**Distance to the site's neighbours and maximum atomic spin moment of point defects in crystals that contain gallium**

For 7 point defects in crystals that contain gallium I computed distance to the site's neighbours and maximum atomic spin moment at the PBEsol level in the unnamed code. The table gives the values.

```
crystal   crystal structure                                                                defect  mean distance to neighbours (Å)  max. spin moment of an atom (μB)
GaFe3            Cu3Au type  Sn-doped, −0.75% biaxial strain in the (001) plane, cell of 32 atoms                            2.612                               2.3
GaSb            zinc blende                                                              6.25% Ta                            2.694                               1.0
Ga2TeSe2             I4_1md                                            As-doped, cell of 30 atoms                            2.434                               0.4
GaInF6                  R-3                                            Cd-doped, cell of 32 atoms                            2.149                               0.2
GaAgSe2               I-42d                                             P-doped, cell of 32 atoms                            2.350                               0.2
AlGaO3                  R3c                                            Pb-doped, cell of 40 atoms                            2.242                               0.1
GaN                wurtzite                                                                25% Au                            2.128                               0.0
```

On the whole, a larger distance to the site's neighbours goes with a larger maximum atomic spin moment in this table. GaSb with 6.25% Ta and Sn-doped GaFe3 are an exception. GaSb with 6.25% Ta has the larger distance to the site's neighbours (2.694 Å against 2.612 Å). Yet its maximum atomic spin moment is smaller, at 1.0 μB against 2.3 μB. The largest distance to the site's neighbours in the table belongs to GaSb with 6.25% Ta (2.694 Å), the smallest to GaN with 25% Au (2.128 Å).